# Maximum lasting d-shell moment and quasiparticle mass enhancement of crystals that contain germanium

I ran 11 crystals that contain germanium through w2dynamics 1.1.5 on the bands of Quantum ESPRESSO 7.5 at the PBEsol+DMFT level. The table gives their maximum lasting d-shell moment and quasiparticle mass enhancement. All crystal structures come from an earlier relaxation with r2SCAN. DMFT describes the paramagnet at 600 K. I didn't calculate the mean atomic mass. It's taken from the formula of each crystal.

| crystal | structure | max. lasting moment of a d shell (μB) | mean atomic mass (u) | mass enhancement |
|---|---|---|---|---|
| PdGe | Pnma | 0.02 | 89.53 | 1.02 |
| NiSiGe | half-Heusler | 0.03 | 53.14 | 1.08 |
| TiSiGe | F222 | 0.06 | 49.53 | 1.11 |
| NbRuGe | P-6m2 | 0.05 | 88.87 | 1.12 |
| CoSiGe | P4/nmm | 0.04 | 53.22 | 1.14 |
| TiGe | NiAs type | 0.08 | 60.25 | 1.14 |
| CoGe2 | fluorite | 0.07 | 68.06 | 1.18 |
| AlCoGe | Imma | 0.12 | 52.85 | 1.21 |
| AlCoGe | P4_2/mmc | 0.11 | 52.85 | 1.22 |
| TaV2Ge6 | C222 | 0.31 | 79.85 | 1.24 |
| Ni3Ge | Cu3Au type | 0.08 | 62.18 | 1.56 |

Ni3Ge has the largest quasiparticle mass enhancement, at 1.56. PdGe has the smallest, at 1.02. Maximum lasting d-shell moment and quasiparticle mass enhancement tend to go together. Where the maximum lasting d-shell moment is larger, the quasiparticle mass enhancement is usually larger too. The trend breaks for AlCoGe (Imma) and Ni3Ge. Their maximum lasting d-shell moments are 0.12 μB and 0.08 μB, their quasiparticle mass enhancements 1.21 and 1.56. So AlCoGe (Imma) has the larger maximum lasting d-shell moment but a smaller quasiparticle mass enhancement.